We report the lattice parameter b and volume per atom of 8 crystals of space group F222. Every value results from a calculation with LDA in CP2K.

| crystal | b (Å) | volume per atom (Å³) |
|---|---|---|
| Al3Cd5 | 8.49 | 19.2 |
| Na4SeSO8 | 9.75 | 12.6 |
| TiMoSi4 | 8.16 | 13.3 |
| ZrSiGe | 8.68 | 16.6 |
| TiVGe4 | 8.37 | 14.5 |
| Zn5Al3 | 7.76 | 14.5 |
| TiVSi4 | 8.00 | 12.8 |
| ZrTiSi2Ge2 | 8.53 | 15.5 |

We find no clear trend linking the lattice parameter b to the volume per atom across these crystals. The largest volume per atom belongs to Al3Cd5 (19.2 Å³) and the smallest volume per atom to Na4SeSO8 (12.6 Å³). As is usual for LDA, the calculated volumes are slightly too small and the densities correspondingly slightly too high.